# Table of formation energy and volume per atom, crystals of three elements

Calculated values (PET-OMat-S+D3(BJ), UPET 0.3.1) of the formation energy and volume per atom are tabulated for 9 crystals of three elements. Mean atomic masses are taken from the formulas, not from the calculations.

<table>
<tr><th>crystal</th><th>formation energy (eV/atom)</th><th>mean atomic mass (u)</th><th>volume per atom (Å³)</th></tr>
<tr><td>BaBeTe2 (P3m1)</td><td>-0.5498</td><td>100.39</td><td>34.78</td></tr>
<tr><td>Sb3As5Se12 (Pm)</td><td>-0.1498</td><td>84.38</td><td>24.95</td></tr>
<tr><td>Bi5SbTe9 (Cm)</td><td>-0.2068</td><td>154.34</td><td>33.58</td></tr>
<tr><td>H3CCl (P2_1/c)</td><td>-0.3745</td><td>10.10</td><td>12.84</td></tr>
<tr><td>SiGe5N8 (I-4)</td><td>-0.3363</td><td>35.95</td><td>11.11</td></tr>
<tr><td>B5P3N2 (Imm2)</td><td>-0.4447</td><td>17.50</td><td>9.02</td></tr>
<tr><td>HgPbS2 (P3m1)</td><td>-0.1999</td><td>117.98</td><td>28.85</td></tr>
<tr><td>Sc5GaN6 (P-6m2)</td><td>-1.6773</td><td>31.55</td><td>12.96</td></tr>
<tr><td>TaNb2Bi3 (Cm)</td><td>0.4110</td><td>165.62</td><td>22.49</td></tr>
</table>

BaBeTe2 has the largest volume per atom (34.78 Å³) and B5P3N2 the smallest volume per atom (9.02 Å³). A higher mean atomic mass tends to go with a larger volume per atom, though not in every case. TaNb2Bi3 and BaBeTe2 run against this. TaNb2Bi3 has the higher mean atomic mass (165.62 u against 100.39 u), but its volume per atom, 22.49 Å³, is smaller than the 34.78 Å³ of BaBeTe2. Mean volume per atom: 11.03 Å³ for the 3 crystals that contain nitrogen, 26.25 Å³ for all others.